For 12 crystals of space group C222 that contain oxygen, the table gives the band gap and lattice parameter b calculated with PBE in CP2K 2026.2. With PBE, calculated band gaps usually come out smaller than measured values.

```
crystal	band gap (eV)	b (Å)
ZrTi3O8	2.2	10.0622
HfTi2NbO8	0.0	10.0407
TiSn2O6	2.9	10.2978
ZrHf2TaO8	0.0	10.3965
HfGe2SnO8	1.6	10.0703
Nb3VO8	0.0	8.8070
Zr3HfO8	4.0	10.7794
Ti2GeO6	3.6	9.7719
ZrHf2NbO8	0.0	10.4911
Si2SnO6	3.2	9.5795
TiGe2O6	3.8	9.8084
Zr2HfTiO8	2.9	10.5510
```

ZrHf2NbO8 and Zr2HfTiO8 have nearly the same lattice parameter b (10.4911 Å and 10.5510 Å) but clearly different band gap, 0.0 eV against 2.9 eV. There is no clear link between lattice parameter b and band gap among these crystals.